For 9 crystals that contain oxygen, CP2K 2026.2 calculations at the PBE level give the effective hole mass and effective electron mass shown below. The geometries come from an earlier relaxation with rev-vdW-DF2. Mean atomic mass comes from the formula, not from the calculations.

```
crystal	structure	hole mass (mₑ)	electron mass (mₑ)	mean atomic mass (u)
NbBO4	Cmmm	0.539	0.76	28.0
ZrHf2Pb3O9	P4mm	0.597	0.31	80.9
GeSn3O4	Cm	0.913	0.33	61.6
TaPb2SbO6	Pmm2	1.176	0.49	81.3
MgSn5O6	P4mm	1.244	0.37	59.5
Y2Ge2O5	P-3m1	1.544	0.41	44.8
WMoO6	Pmn2_1	1.795	0.76	47.0
CrMoO6	P2_1/m	2.001	1.65	30.5
NiPt3O8	P-3m1	2.509	1.91	64.3
```

The effective hole mass is mostly larger where the effective electron mass is larger. Compare NbBO4 with MgSn5O6. With 0.76 mₑ, NbBO4 has the larger effective electron mass (against 0.37 mₑ), yet its effective hole mass of 0.539 mₑ is smaller than the 1.244 mₑ of MgSn5O6.